Calculations with VASP 6.6.1 at the r2SCAN level furnish the net spin moments per atom of the 14 crystals of two elements collected in the following table. Before these calculations, the structures were relaxed using PBE. Unlike the other columns, the mean atomic mass is fixed by the formula alone and was not calculated.

```
crystal             mean atomic mass (u)  net moment per atom (μB)
MnAl (CsCl type)                    41.0                      0.00
MnN (I-4m2)                         34.5                      0.00
MnTe (NiAs type)                    91.3                      0.00
NiCu5 (P-6m2)                       62.7                      0.04
VO2 (C2/m)                          27.6                      0.33
FeO2 (Fd-3m)                        29.3                      0.67
Co3O4 (Fd-3m)                       34.4                      0.68
V2O3 (Ia-3)                         30.0                      0.80
AlCo3 (Cu3Au type)                  50.9                      1.12
CoPd (C2/m)                         82.7                      1.17
CrCo3 (R-3m)                        57.2                      1.27
Mn2Fe3 (C2/m)                       55.5                      1.79
FeCo2 (I4/mmm)                      57.9                      2.10
MnNi (P4/mmm)                       56.8                      2.36
```

Consider CrCo3 and MnNi. Their mean atomic masses are nearly equal, 57.2 u against 56.8 u, whereas their net spin moments per atom, 1.27 μB against 2.36 μB, are not. Knowing the mean atomic mass of a crystal in this set would tell one little about its net spin moment per atom. A mean net spin moment per atom of 1.52 μB is found for the 3 crystals that contain iron, and one of 0.71 μB for the remaining crystals.